# Calculated volume per atom and density of crystals of space group Pm-3m that contain antimony

For 6 crystals of space group Pm-3m that contain antimony, the volume per atom and density below were computed with PBE using the unnamed plane-wave code.

| crystal | volume per atom (Å³) | density (g/cm³) |
|---|---|---|
| Y4BiSb3 | 30.30 | 6.4 |
| La4BiSb3 | 35.52 | 6.6 |
| Sb | 30.07 | 6.7 |
| Y4Bi3Sb | 31.25 | 7.3 |
| La4Bi3Sb | 36.43 | 7.4 |
| MnPd2Sb | 17.19 | 9.4 |

The volume per atom ranges from 17.19 Å³ for MnPd2Sb to 36.43 Å³ for La4Bi3Sb. Here volume per atom and density vary without a clear connection. Density = 1.6605 × mean atomic mass / volume per atom, with mass in u, volume in Å³ and density in g/cm³. With PBE, volumes usually come out slightly above measured ones, densities slightly below.